We begin with a table of 9 films with (110) faces that contain selenium and their minimum direct gap and mean nearest-neighbour distance. The values come from calculations with PBEsol, carried out in GPAW 26.7.0.

| crystal | crystal structure | film | minimum direct gap (eV) | mean nearest-neighbour distance (Å) |
|---|---|---|---|---|
| Cd2SeS(110) | – | 9 Å, S at the surface | 1.37 | 2.5101 |
| Cd3SeS2(110) | Cmc2_1 | 6.3 Å | 1.95 | 2.4866 |
| MgZnSe2(110) | I-42d | 6.2 Å | 2.33 | 2.4220 |
| CsYHgSe3(110) | Cmcm | 12.2 Å | 1.98 | 2.7941 |
| CdSe(110) | rock salt | 4.0 Å | 0.82 | 2.5846 |
| GeSnTeSe(110) | P4mm | 11.8 Å | 0.59 | 2.6711 |
| CaSe(110) | rock salt | 10.4 Å | 1.62 | 2.8747 |
| HgSe(110) | – | 9 Å, Se at the surface | 0.56 | 2.5969 |
| Na2Se3(110) | Cmc2_1 | 11.6 Å | 0.88 | 2.6382 |

The mean nearest-neighbour distance and the minimum direct gap seem to vary independently of each other in this table. The minimum direct gap of MgZnSe2(110), 2.33 eV, is the largest in the table, while that of HgSe(110), 0.56 eV, is the smallest.